The table below lists the effective electron mass, effective hole mass and band gap of 6 crystals of space group P3m1, all calculated with PBEsol in CP2K.

| crystal | electron mass (mₑ) | hole mass (mₑ) | band gap (eV) |
|---|---|---|---|
| YGa4BN6 | 0.214 | 1.089 | 1.54 |
| Si3GeC4 | 0.337 | 0.609 | 1.91 |
| ZrSi5C6 | 0.706 | 0.520 | 0.87 |
| Si5GeC6 | 0.440 | 0.616 | 1.86 |
| HfSi7C8 | 1.201 | 0.842 | 0.92 |
| SrHfCO | 0.428 | 1.356 | 1.36 |

- The largest effective electron mass belongs to HfSi7C8 (1.201 mₑ), the smallest effective electron mass to YGa4BN6 (0.214 mₑ).
- Most crystals with a larger band gap show a smaller effective electron mass, but this holds as a tendency rather than a rule.
- An example that breaks the trend is Si3GeC4, which has a larger band gap than YGa4BN6 (1.91 eV and 1.54 eV) but an effective electron mass that is larger (0.337 mₑ and 0.214 mₑ).